## A table of crystals of space group P4/mmm: minimum direct gap and effective electron mass

Using PBEsol in SIESTA 5.4.2, we calculated the minimum direct gap and effective electron mass of 6 crystals of space group P4/mmm, and the results are collected in the table below. Mean atomic masses come straight from the formulae rather than from the calculations.

| crystal | minimum direct gap (eV) | mean atomic mass (u) | electron mass (mₑ) |
|---|---|---|---|
| BaTiAl2O6 | 0.9 | 33.52 | 0.9 |
| La2YAlO6 | 1.7 | 48.97 | 0.6 |
| BaZrAl2O6 | 2.1 | 37.85 | 0.6 |
| BaHfAl2O6 | 2.5 | 46.58 | 0.5 |
| Ba3Zr2HfO9 | 3.4 | 61.13 | 0.5 |
| RbKZn2F6 | 5.4 | 36.93 | 0.4 |

No crystal in the table has an effective electron mass above that of BaTiAl2O6, which comes to 0.9 mₑ, and none falls below that of RbKZn2F6, at 0.4 mₑ. As a loose trend, the effective electron mass is smaller in those crystals whose minimum direct gap is larger.